# Calculated transverse speed of sound and basal-plane thermal expansion coefficient at 300 K of crystals that contain gallium

We start with 8 crystals that contain gallium. Their transverse speed of sound and basal-plane thermal expansion coefficient at 300 K were calculated with PBEsol in VASP, and the table shows the results.

```
crystal	transverse speed of sound (km/s)	basal-plane thermal expansion coefficient at 300 K (×10⁻⁶/K)
BaGaSnH (P3m1)	2.35	11.1
GaAuO2 (P6_3/mmc)	2.38	9.3
Ga4SbAs3 (P3m1)	2.63	6.0
Ga3AsP2 (P3m1)	3.30	5.1
GaAlP2 (R3m)	3.89	4.9
GaBP2 (P-4m2)	4.69	4.0
GaAlN2 (P3m1)	4.88	3.5
Al2GaN3 (P3m1)	5.18	3.2
```

The crystal that comes first when the table is sorted by transverse speed of sound comes last when it is sorted by basal-plane thermal expansion coefficient at 300 K, and so on down the whole list. The transverse speed of sound ranges from 2.35 km/s for BaGaSnH up to 5.18 km/s for Al2GaN3.